Comparing distance to the site's neighbours, substitution energy and change in volume per atom across carbon-doped crystals that contain nitrogen

Below are 19 carbon-doped crystals that contain nitrogen. Their distance to the site's neighbours, substitution energy and change in volume per atom come from calculations with PBE, run in the unnamed plane-wave code.

| crystal | crystal structure | defect | mean distance to neighbours (Å) | substitution energy (eV) | change in volume (%) |
|---|---|---|---|---|---|
| La2PN | R-3m | C-doped, +1% biaxial strain in the (0001) plane, cell of 28 atoms | 2.7847 | 3.07 | 0.51 |
| YSc2InN4 | I-4m2 | C-doped, cell of 32 atoms | 2.3483 | 3.50 | 0.69 |
| Zr4Hf3N7 | C2/m | C-doped, cell of 28 atoms | 2.2700 | 1.23 | 0.60 |
| Sc3HfN4 | Pm-3m | C-doped, cell of 32 atoms | 2.2560 | 2.21 | 0.69 |
| HfWN2 | P-6m2 | C-doped, cell of 36 atoms | 2.2537 | 0.42 | 0.18 |
| ZrNbN2 | P-6m2 | C-doped, cell of 36 atoms | 2.2472 | 1.26 | 0.31 |
| AlW2N | P6_3/mmc | C-doped, cell of 32 atoms | 2.1707 | 0.25 | 0.21 |
| AlGaIn5N7 | R3m | C-doped, cell of 42 atoms | 2.1661 | 2.83 | 0.27 |
| MoN | P6_3mc | C-doped, cell of 32 atoms | 2.1660 | 0.78 | 0.18 |
| GaInN2 | Cm | C-doped, cell of 36 atoms | 2.0984 | 2.94 | 0.55 |
| AlGaAsN | Pmm2 | C-doped, cell of 32 atoms | 2.0250 | 1.57 | 0.45 |
| AlGa2PN2 | P3m1 | C-doped, cell of 36 atoms | 1.9965 | 0.81 | -0.63 |
| Ga5InN6 | P3m1 | C-doped, cell of 36 atoms | 1.9859 | 3.10 | 0.53 |
| GaN | zinc blende | C-doped, cell of 32 atoms | 1.9702 | 3.20 | 0.68 |
| Al5GaN6 | Cm | C-doped, cell of 36 atoms | 1.9701 | 4.35 | 0.94 |
| Sr6GaN5 | P6_3/mcm | C-doped, cell of 24 atoms | 1.9680 | 2.88 | 0.94 |
| BaCa3Zn2N4 | Amm2 | C-doped, cell of 30 atoms | 1.8745 | 2.70 | 0.31 |
| Si2N2O | Cmc2_1 | C-doped, cell of 40 atoms | 1.8175 | 3.46 | 1.09 |
| BN | wurtzite | C-doped, cell of 72 atoms | 1.5828 | 4.14 | 0.40 |

Of all the crystals here, C-doped Si2N2O has the largest change in volume per atom, with 1.09 %. The smallest change in volume per atom is found for C-doped AlGa2PN2, with -0.63 %. Compare the columns for change in volume per atom and substitution energy. Where the change in volume per atom is larger, the substitution energy is mostly higher too. Not every pair fits. Compare C-doped Sc3HfN4 (change in volume per atom 0.69 %, substitution energy 2.21 eV) with C-doped BN (change in volume per atom 0.40 %, substitution energy 4.14 eV). The change in volume per atom is larger for C-doped Sc3HfN4, and yet the substitution energy is lower. C-doped Zr4Hf3N7 and C-doped AlGaIn5N7 also go against the tendency. With 0.60 %, the change in volume per atom of C-doped Zr4Hf3N7 is larger than the 0.27 % of C-doped AlGaIn5N7. Its substitution energy, however, is lower, at 1.23 eV compared with 2.83 eV. We treat the defects as neutral. Each energy assumes that atoms are exchanged with the pure elements.